Computed maximum atomic spin moment and maximum gap near the Fermi level of point defects in crystals that contain strontium

The table below lists the maximum atomic spin moment and maximum gap near the Fermi level of 10 point defects in crystals that contain strontium. All values were calculated with PBE in GPAW. For the geometry, structures that had previously been relaxed with PBEsol were used.

```
crystal     crystal structure                                      defect  max. spin moment of an atom (μB)  max. gap near the Fermi level (eV)
BaSrTi2O6                 R3m                                     16.7% N                               0.3                                0.61
BaSrMgTeO6              F-43m                                     16.7% N                               0.3                                0.95
BaSrZrTiO6              F-43m                                     16.7% N                               0.3                                1.21
SrB4S7                 Pmn2_1                                    7.14% As                               0.3                                1.25
SrLiTiH6                F-43m                   V-doped, cell of 36 atoms                               2.0                                1.36
SrCdF4                   R-3m                  Ag-doped, cell of 24 atoms                               0.6                                2.47
BaSrI2F2               P2_1/m                   S-doped, cell of 24 atoms                               0.3                                2.54
BaSrLi2F6              P4/mmm                                      25% Cd                               0.2                                3.08
SrTiO3                 I4/mcm                                    16.7% Br                               0.4                                3.19
SrCaF4                   R-3m  F vacancy (10-fold site), cell of 23 atoms                               0.0                                5.50
```

Of all the crystals in the table, the F vacancy in SrCaF4 had the largest maximum gap near the Fermi level (5.50 eV), and BaSrTi2O6 with 16.7% N had the smallest maximum gap near the Fermi level (0.61 eV). I looked for a link between maximum gap near the Fermi level and maximum atomic spin moment but found none that was clear in these data.